r2SCAN calculations in VASP gave the density of states near the Fermi level, maximum atomic spin moment and degree of spin polarisation near the Fermi level listed here for 7 crystals of three elements. Structures: relaxed with PBEsol before these calculations. Unlike the other columns, the mean atomic mass is fixed by the formula.

| crystal | structure | DOS within 0.2 eV of the Fermi level (states/eV per atom) | max. spin moment of an atom (μB) | mean atomic mass (u) | degree of spin polarisation (%) |
|---|---|---|---|---|---|
| MnNiO2 | P4/mmm | 0.39 | 4.38 | 36.4 | 26.34 |
| ScMnO3 | P6_3/mmc | 0.10 | 3.71 | 29.6 | 97.16 |
| Mn3NiN | Pm-3m | 0.61 | 3.11 | 47.5 | 22.87 |
| ErTiC4 | Pmmm | 0.50 | 2.67 | 43.9 | 45.03 |
| Mn3Fe3Si2 | P-6m2 | 0.83 | 2.15 | 48.6 | 14.11 |
| CoNiRu2 | P2/m | 1.13 | 1.76 | 79.9 | 6.52 |
| CsFe2As2 | I4/mmm | 0.59 | 1.40 | 78.9 | 33.44 |

CoNiRu2 has the highest density of states near the Fermi level in the table, 1.13 states/eV per atom, and ScMnO3 the lowest, 0.10 states/eV per atom. The degree of spin polarisation near the Fermi level mostly falls as the density of states near the Fermi level rises: a higher density of states near the Fermi level tends to come with a lower degree of spin polarisation near the Fermi level. ErTiC4 goes against this: its density of states near the Fermi level is higher than that of MnNiO2 (0.50 states/eV per atom against 0.39 states/eV per atom), yet its degree of spin polarisation near the Fermi level is higher (45.03 % against 26.34 %).